Effective electron mass and mean nearest-neighbour distance of crystals of space group P3m1

Table entries give the effective electron mass and mean nearest-neighbour distance for 21 crystals of space group P3m1. These values come from PBEsol calculations carried out in GPAW 26.7.0. The mean atomic mass is determined by the formula and does not depend on the calculations.

```
crystal,mean atomic mass (u),electron mass (mₑ),mean nearest-neighbour distance (Å)
CdPbTeS,119.8,0.37,2.7359
HgPbSe2,141.4,0.13,2.7220
Mg3Te2Se,67.8,0.19,2.6749
Cd4Pb2Se3S3,99.8,0.28,2.6096
Mg4Te2SeS,57.9,0.21,2.5976
Cd4SeS3,78.1,0.10,2.5330
MgZnCdSe3,73.2,0.10,2.5119
AlIn2As2P,72.9,0.04,2.5051
Zn3Cd3Se5S,80.0,0.08,2.4852
Mg5HgSe2S4,50.7,0.21,2.4743
Zn4Te2SeS,78.5,0.11,2.4616
BaBeSe2,76.1,0.22,2.4531
Mg8SeS7,31.1,0.25,2.4529
Mg3Zn3Se2S4,46.3,0.18,2.3915
Al3AsP2,36.3,0.32,2.3844
Si11Ge,31.8,0.27,2.3576
Cu2BrCl,60.6,0.16,2.3211
MgZn3O4,35.6,0.20,1.9711
Si9Ge2PbC12,31.2,0.46,1.9120
ZrSi7C8,24.0,0.93,1.9105
WMoTeO9,45.9,0.58,1.8870
```

- Crystals with a larger mean nearest-neighbour distance tend to have a higher mean atomic mass as well.
- Mg3Te2Se and Zn3Cd3Se5S run against this tendency. Mg3Te2Se has the larger mean nearest-neighbour distance (2.6749 Å against 2.4852 Å), yet its mean atomic mass is lower (67.8 u against 80.0 u).
- The tendency is broken once more by Mg4Te2SeS in comparison with Zn4Te2SeS. Of the two, Mg4Te2SeS shows the larger mean nearest-neighbour distance, 2.5976 Å as opposed to 2.4616 Å. Its mean atomic mass of 57.9 u is lower than that of Zn4Te2SeS, which is 78.5 u.
- With mean nearest-neighbour distances of 2.4616 Å and 2.4529 Å, Zn4Te2SeS and Mg8SeS7 are close in mean nearest-neighbour distance. In mean atomic mass they are far apart, at 78.5 u and 31.1 u.
- The mean nearest-neighbour distance ranges from 1.8870 Å for WMoTeO9 to 2.7359 Å for CdPbTeS.

Such calculations do not establish that the crystals can be made. Some of them have been described only on paper.